# Crystals with the zinc-blende structure: density, band gap and volume per atom

The density, band gap and volume per atom given here for 7 crystals with the zinc-blende structure are computed values. They come from PBEsol+U calculations carried out with Quantum ESPRESSO 7.5.

| crystal | density (g/cm³) | band gap (eV) | volume per atom (Å³) |
|---|---|---|---|
| MgS | 2.08 | 3.329 | 22.5 |
| MgO | 2.80 | 3.512 | 12.0 |
| ZnS | 4.16 | 2.240 | 19.5 |
| CdS | 4.83 | 0.971 | 24.8 |
| CuI | 5.87 | 1.720 | 27.0 |
| CdO | 6.56 | 0.000 | 16.3 |
| HgS | 7.58 | 0.000 | 25.5 |

- In the series ZnS 2.240 eV, CdS 0.971 eV, HgS 0.000 eV, one element moves down its group. The band gap falls at each step.
- Density and band gap tend to move in opposite directions. Where the density is higher, the band gap is usually smaller.
- MgO and MgS run against this trend. MgO has the higher density (2.80 g/cm³ against 2.08 g/cm³). Yet its band gap is larger, at 3.512 eV against 3.329 eV.